## Crystals that contain fluorine compared by band gaps

We take 10 crystals that contain fluorine and compare their band gaps, calculated with TPSS using Quantum ESPRESSO 7.5. Before these calculations, the structures had been relaxed with PBE. Unlike the other columns, the mean atomic mass is fixed by the formula rather than calculated.

```
crystal,structure,mean atomic mass (u),band gap (eV)
LiF,rock salt,13.0,9.2
CsCaF3,cubic perovskite,46.0,7.3
Ca2MgF6,P-3m1,24.3,6.9
NaF,rock salt,21.0,6.6
Ba2MgF6,P-3m1,45.9,5.7
MgZnF4,Cmmm,27.6,5.3
RbCdF3,cubic perovskite,51.0,3.5
Rb2CdHgF6,Fm-3m,59.8,1.9
ZrNbF6,Fm-3m,37.3,0.0
AgF,rock salt,63.4,0.0
```

As the band gap goes up, the mean atomic mass mostly goes down. Compare CsCaF3 and MgZnF4. The band gap of CsCaF3 is larger (7.3 eV against 5.3 eV), but its mean atomic mass is higher (46.0 u against 27.6 u).